Calculations with HSE06@PBE in GPAW give the ionisation energy and band gap of the 16 films with (001) faces that contain oxygen collected in the table. Before these calculations, the structures were relaxed with PBE.

| crystal | crystal structure | film | ionisation energy (eV) | band gap (eV) |
|---|---|---|---|---|
| WPbO4(001) | I4_1/a | 6.1 Å | 8.3 | 4.935 |
| NbInO4(001) | P2/c | 5.2 Å | 8.2 | 4.408 |
| MoPbO4(001) | I4_1/a | 6.2 Å | 8.1 | 4.576 |
| TaNO(001) | P2_1/c | 5.2 Å | 7.1 | 3.072 |
| ZnSnO3(001) | C2/m | 18.0 Å | 9.0 | 2.706 |
| HfGeO4(001) | I4_1/a | 5.3 Å | 8.7 | 5.029 |
| SiO2(001) | rutile | 5.4 Å | 9.3 | 6.073 |
| GeO2(001) | Pa-3 | 9.5 Å | 8.9 | 3.639 |
| GeSnO4(001) | P2_1/c | 5.1 Å | 8.8 | 2.648 |
| GaBiO3(001) | C2/m | 6.9 Å | 6.5 | 3.718 |
| Li2CO3(001) | C2/c | 8.7 Å | 7.5 | 6.734 |
| Mg2ZnO3(001) | Immm | 13.6 Å | 5.8 | 3.067 |
| YNbO4(001) | P2/c | 8.0 Å | 8.4 | 5.604 |
| HfSnO4(001) | P2/c | 7.9 Å | 7.3 | 3.831 |
| Ba2HfO4(001) | I4/mmm | 20.3 Å | 4.8 | 4.002 |
| Sr2ZrHfO6(001) | P2_1/c | 5.9 Å | 6.2 | 4.653 |

Looking down the column for band gap, we find the largest value for Li2CO3(001) (6.734 eV) and the smallest for GeSnO4(001) (2.648 eV). Knowing the band gap of a crystal in this table tells us little about its ionisation energy. Dividing the table into the 3 crystals that contain tin and those that do not gives mean band gap values of 3.062 eV and 4.578 eV respectively. A similar band gap does not mean a similar ionisation energy. For MoPbO4(001) the values are 4.576 eV and 8.1 eV, for Sr2ZrHfO6(001) they are 4.653 eV and 6.2 eV.